For each of 6 sheets that contain tin, the table gives the electron affinity, ionisation energy and band gap as calculated with LDA in PySCF 2.15.1. Before these calculations, the crystal structures were relaxed with rVV10.

```
crystal            form  electron affinity (eV)  ionisation energy (eV)  band gap (eV)
GeSnI2Br2      3 layers                   4.763                     6.4          1.611
GeSnBi4S8      2 layers                   5.799                     6.4          0.567
SnBiSbTe4  single layer                   4.642                     5.3          0.693
PtSnSe4        4 layers                   5.058                     5.3          0.247
SnS        single layer                   3.507                     5.0          1.467
SnSb2Te4       2 layers                   3.896                     4.2          0.291
```

The ionisation energies and electron affinities broadly rise together: crystals with a higher ionisation energy mostly show a larger electron affinity. Compare GeSnI2Br2 with PtSnSe4: the ionisation energy is 6.4 eV for GeSnI2Br2 and 5.3 eV for PtSnSe4, so higher for GeSnI2Br2, whereas the electron affinity of GeSnI2Br2, 4.763 eV, is smaller than that of PtSnSe4, 5.058 eV.